For 14 crystals of space group Cmcm we calculated the band gap on the k-point mesh, formation energy and maximum atomic spin moment with PBE+U in VASP, and the results are in the table below. Gaps under 0.1 eV are given as zero. Keep in mind that the mean atomic mass is worked out from the formula alone.

```
crystal      gap on the k-point mesh (eV)  formation energy (eV/atom)  max. spin moment of an atom (μB)  mean atomic mass (u)
Gd2Mo4Si3C3                          0.00                       -0.36                              6.89                  68.2
Sr3CrIr2O9                           0.00                       -2.23                              2.83                  56.2
EuCd4Ni                              0.00                       -0.17                              6.75                 110.0
EuSi2Ge4                             0.00                       -0.11                              6.75                  71.2
GdAu3Pb6                             0.00                       -0.04                              7.10                 199.1
Gd2Tl9Ru3                            0.00                        0.17                              6.98                 175.5
MnIn3Ni2O9                           0.52                       -1.62                              2.60                  44.1
RbCrPtF7                             0.75                       -2.34                              3.00                  46.6
CsCrTlO3                             0.97                       -1.67                              2.05                  72.9
La3CrPbO8                            1.00                       -3.04                              1.04                  61.8
VCoO3F2                              1.23                       -2.11                              3.17                  28.0
Ti2NiO5                              2.39                       -2.93                              1.79                  29.3
NaFeF3                               3.39                       -2.75                              3.78                  27.2
Gd2CO5                               4.27                       -3.20                              6.84                  50.8
```

There is a rough trend that the formation energy is lower where the band gap on the k-point mesh is larger. The trend breaks for MnIn3Ni2O9 and Sr3CrIr2O9. MnIn3Ni2O9 has a band gap on the k-point mesh of 0.52 eV and Sr3CrIr2O9 one of 0.00 eV, yet the formation energy is -1.62 eV/atom for MnIn3Ni2O9 and -2.23 eV/atom for Sr3CrIr2O9, so higher for MnIn3Ni2O9.